Distance to the site's neighbours, substitution energy and change in volume per atom for a set of point defects in crystals that contain sulfur

For 17 point defects in crystals that contain sulfur, the table gives distance to the site's neighbours, substitution energy and change in volume per atom. The values come from SevenNet-0 calculations run in SevenNet 0.13.0.

```
crystal	crystal structure	defect	mean distance to neighbours (Å)	substitution energy (eV)	change in volume (%)
KS	P-62m	N-doped, cell of 36 atoms	1.697	2.5	-0.7
CdS	zinc blende	Ir-doped, cell of 32 atoms	2.341	2.1	-1.3
In2S3	R-3c	Bi-doped, cell of 40 atoms	2.787	0.5	1.3
GeS2	I-42d	Si-doped, cell of 48 atoms	2.149	-1.0	-0.6
PtS	P4_2/mmc	As-doped, −0.75% biaxial strain in the (001) plane, cell of 32 atoms	2.408	0.4	0.6
ZrP2S6	P4_2/m	C-doped, cell of 36 atoms	1.843	1.9	-2.8
Sr3Sc2Cu2S2O5	I4/mmm	As-doped, cell of 28 atoms	2.429	1.1	1.2
SnSO	P2_13	F-doped, cell of 48 atoms	2.359	-0.8	1.4
Re3MoTe4S4	R3m	Sb-doped, cell of 48 atoms	2.689	2.5	2.3
Cr4AlCuS8	F-43m	Sb-doped, cell of 28 atoms	2.651	2.3	2.7
CuS	P4_2/mmc	Li-doped, cell of 32 atoms	2.451	-1.3	1.0
Zn2Cd3HgS6	Cm	In-doped, cell of 36 atoms	2.509	-0.2	0.1
Zn3SeS2	R3	In-doped, cell of 24 atoms	2.565	0.7	2.7
InAgS2	I-42d	Pt-doped, cell of 32 atoms	2.398	0.6	-0.9
Cu2ZnSnS4	I-42m	Ca-doped, cell of 32 atoms	2.642	-1.8	1.4
Li5CuSO2	P4/mmm	Cl-doped, cell of 36 atoms	2.789	-0.7	0.1
Pb3SeS2	P-1	Br-doped, cell of 36 atoms	3.258	-0.7	2.0
```

- As a rule, the entries with a larger distance to the site's neighbours are also those with a larger change in volume per atom.
- Compare Cl-doped Li5CuSO2 with F-doped SnSO. Cl-doped Li5CuSO2 has the larger distance to the site's neighbours, 2.789 Å against 2.359 Å, and still its change in volume per atom of 0.1 % is smaller than the 1.4 % of F-doped SnSO.
- Bi-doped In2S3 and In-doped Zn3SeS2 are another exception. Bi-doped In2S3 has the larger distance to the site's neighbours (2.787 Å against 2.565 Å), yet its change in volume per atom is smaller, at 1.3 % compared with 2.7 %.
- Close in distance to the site's neighbours, at 2.359 Å and 2.398 Å, the crystals F-doped SnSO and Pt-doped InAgS2 are far apart in change in volume per atom, at 1.4 % and -0.9 %.

Defect energies here are for neutral defects, with atoms exchanged with the pure elements.